**Table of mean nearest-neighbour distances for crystals of space group P4/mmm that contain cobalt**

For 14 crystals of space group P4/mmm that contain cobalt, mean nearest-neighbour distances were calculated with PBEsol using VASP 6.6.1. The results are given below. Mean atomic mass is listed for reference. It is determined by the formula and not by the calculations.

```
crystal     mean nearest-neighbour distance (Å)  mean atomic mass (u)
CoCu9Pt2                                  2.537                  85.1
Al4Co15                                   2.434                  52.2
MnCo7                                     2.440                  58.4
Al6CoNi4Pt                                2.489                  54.2
MnAl2Co                                   2.482                  42.0
Co6GeSnC2                                 2.018                  56.9
In4CoPd                                   2.670                 104.1
Al6Co5Rh                                  2.459                  46.6
Al4CoNi3                                  2.469                  42.9
LiCo4Bi2P                                 2.363                  86.5
VGaCo2                                    2.464                  59.6
CoRu7                                     2.611                  95.8
BaLaCo2O6                                 2.059                  49.0
Co6PtRuC2                                 2.009                  67.4
```

Mean nearest-neighbour distance and mean atomic mass do not follow each other in any evident way here.